Below are the net spin moment per atom and density of states near the Fermi level of 8 crystals that contain oxygen, obtained from vdW-DF-C09 calculations in SIESTA. The calculations rest on structures relaxed earlier with PBEsol. The mean atomic mass is not a calculated result but follows directly from the chemical formula.

| crystal | mean atomic mass (u) | net moment per atom (μB) | DOS within 0.2 eV of the Fermi level (states/eV per atom) |
|---|---|---|---|
| MnO (rock salt) | 35 | 2.249 | 0.533 |
| Sr2RuSnO6 (I4/m) | 49 | 0.197 | 0.486 |
| SrCaRu2O6 (I-42m) | 43 | 0.236 | 0.731 |
| ScFeO3 (R3m) | 30 | 0.501 | 0.525 |
| VRuBi2O6 (P4/mmm) | 67 | 0.058 | 0.620 |
| NaLaTaFeO6 (F-43m) | 49 | 0.449 | 0.294 |
| RbKMn2O3 (R-3m) | 40 | 1.112 | 0.539 |
| AlRuBi2O6 (R-3) | 64 | 0.099 | 0.445 |

MnO has the largest net spin moment per atom in the table, at 2.249 μB, and VRuBi2O6 the smallest, at 0.058 μB. The mean atomic mass broadly decreases as the net spin moment per atom increases across the table. Compared with ScFeO3, MnO has a larger net spin moment per atom (2.249 μB against 0.501 μB) but a higher mean atomic mass (35 u against 30 u), contrary to the trend.